Here we compare 10 single layers that contain selenium by their band gap and mean nearest-neighbour distance. All values come from calculations with PBE in GPAW 26.7.0.

| crystal | band gap (eV) | mean nearest-neighbour distance (Å) |
|---|---|---|
| Al3GaSe2S2 | 1.99 | 2.396 |
| Zr2Pt2SeS7 | 0.99 | 2.446 |
| Ga6TeSe3S2 | 1.93 | 2.463 |
| Al5Ga2InSe8 | 2.05 | 2.469 |
| ZrWSe2S2 | 0.00 | 2.509 |
| YNbSe6 | 0.00 | 2.593 |
| Sc3BiSe2S4 | 1.68 | 2.596 |
| Hf3TaTeSe7 | 0.00 | 2.661 |
| ZrTiTe2Se2 | 0.00 | 2.681 |
| Zr2Te3Se | 0.00 | 2.800 |

In most cases, a crystal with a larger band gap shows a smaller mean nearest-neighbour distance. Al5Ga2InSe8 runs against this tendency: its band gap is larger than that of Zr2Pt2SeS7 (2.05 eV against 0.99 eV), yet its mean nearest-neighbour distance is larger (2.469 Å against 2.446 Å). The comparison of Sc3BiSe2S4 with ZrWSe2S2 shows the same kind of departure. With 1.68 eV against 0.00 eV, Sc3BiSe2S4 has the larger band gap, but its mean nearest-neighbour distance of 2.596 Å is larger than that of ZrWSe2S2, which is 2.509 Å. The mean band gap is 1.99 eV among the 3 crystals that contain gallium, compared with 0.38 eV among the others.